Table of net spin moment per atom and formation energy: crystals that contain gallium

For this table we calculated the net spin moment per atom and formation energy of 8 crystals that contain gallium, using PBE+U as implemented in VASP 6.6.1.

\begin{tabular}{lrrr}
\hline
crystal & structure & net moment per atom (μB) & formation energy (eV/atom) \\
\hline
Eu3Ga2Co6 & Im-3m & 1.341 & 0.005 \\
EuGaBi4 & Pnma & 1.200 & -0.252 \\
Eu2MnGa8 & P4/mmm & 1.035 & -0.256 \\
GdAl4Ga4Ni4 & I4/mmm & 0.553 & -0.494 \\
GdAl8Ga2Fe2 & Cmcm & 0.543 & -0.326 \\
GaCoAgF6 & P321 & 0.333 & -2.323 \\
GaIn2Co3O9 & Cmcm & 0.000 & -1.605 \\
KGaNiF6 & Imma & 0.000 & -2.807 \\
\hline
\end{tabular}

On the whole, net spin moment per atom and formation energy rise together here: a larger net spin moment per atom usually comes with a higher formation energy. The trend does not hold for GdAl4Ga4Ni4 and GdAl8Ga2Fe2. GdAl4Ga4Ni4 has a larger net spin moment per atom than GdAl8Ga2Fe2 (0.553 μB and 0.543 μB). Its formation energy of −0.494 eV/atom is still lower than the −0.326 eV/atom of GdAl8Ga2Fe2. If you split the table, the 3 crystals that contain europium come to a mean net spin moment per atom of 1.192 μB, compared with 0.286 μB for the rest.